# Calculated Poisson's ratio, formation energy and mean nearest-neighbour distance of crystals that contain oxygen

The table below lists the Poisson's ratio, formation energy and mean nearest-neighbour distance of 10 crystals that contain oxygen, calculated with SevenNet-0 in SevenNet.

```
crystal,structure,Poisson's ratio,formation energy (eV/atom),mean nearest-neighbour distance (Å)
Tl2O3,R-3c,0.372,-0.68,2.25
Sr2I2O,Cmmm,0.332,-2.08,2.91
AlInO3,R32,0.317,-2.23,1.99
YGa3O6,R3,0.334,-2.24,1.98
SrLa2SnO6,P2_1/c,0.292,-2.74,2.20
Ca2TiNbO6,Pmm2,0.341,-2.91,2.05
Ba4ZrTi2SnO12,Pmm2,0.250,-2.96,2.14
YNbO4,Cmmm,0.339,-2.99,2.05
Sc3InO6,Cm,0.343,-3.02,2.06
Sc2TaNbO8,P2,0.336,-3.15,1.97
```

No clear connection between the formation energy and the Poisson's ratio can be discerned in these data.